# Iodine-doped crystals that contain tellurium: change in volume per atom and distance to the site's neighbours

GPAW 26.7.0 calculations at the PBE+D3(BJ) level gave the change in volume per atom and distance to the site's neighbours of the 9 iodine-doped crystals that contain tellurium listed here.

| crystal | crystal structure | defect | change in volume (%) | mean distance to neighbours (Å) |
|---|---|---|---|---|
| Y2Bi2Te3Se3 | Cm | I-doped, cell of 30 atoms | 1.829 | 3.332 |
| BiSb3Te5Se | R3m | I-doped, cell of 30 atoms | 1.112 | 3.192 |
| TaW3Te2S6 | P3m1 | I-doped, cell of 36 atoms | 0.997 | 3.112 |
| Te | P3_121 | I-doped, +1.2% biaxial strain in the (0001) plane, cell of 27 atoms | 1.202 | 3.105 |
| GaInTeSe | P-6m2 | I-doped, cell of 32 atoms | 0.611 | 2.966 |
| HfSiTe | P4/nmm | I-doped, cell of 24 atoms | 2.991 | 2.964 |
| Ga3InTe2S2 | P3m1 | I-doped, cell of 32 atoms | -0.115 | 2.795 |
| WTeSe | P-6m2 | I-doped, cell of 24 atoms | 1.877 | 2.790 |
| VWTe2S2 | P3m1 | I-doped, cell of 24 atoms | 0.218 | 2.715 |

The distance to the site's neighbours is largest for I-doped Y2Bi2Te3Se3 (3.332 Å) and smallest for I-doped VWTe2S2 (2.715 Å). The change in volume per atom does not follow the distance to the site's neighbours in any clear way here. Mean distance to the site's neighbours: 2.872 Å for the 3 crystals that contain tungsten, 3.059 Å for the rest. I-doped GaInTeSe and I-doped HfSiTe have nearly the same distance to the site's neighbours (2.966 Å and 2.964 Å) but clearly different change in volume per atom: 0.611 % against 2.991 %.